# Computed lattice parameter a and Young's modulus for a set of crystals with the rock-salt structure

A table of 7 crystals with the rock-salt structure is given below, with the lattice parameter a and Young's modulus of each. These quantities were computed with r2SCAN, and VASP 6.6.1 was used for the calculations.

| crystal | a (Å) | Young's modulus (GPa) |
|---|---|---|
| SiC | 4.030 | 562.59 |
| TiGe | 5.176 | 95.59 |
| WC | 4.371 | 460.27 |
| AgCl | 5.542 | 23.11 |
| BN | 3.493 | 772.50 |
| YO | 4.796 | 224.11 |
| ScN | 4.510 | 398.29 |

The order of the crystals by lattice parameter a is the exact reverse of their order by Young's modulus, with no exception. The Young's modulus ranges from 23.11 GPa for AgCl to 772.50 GPa for BN.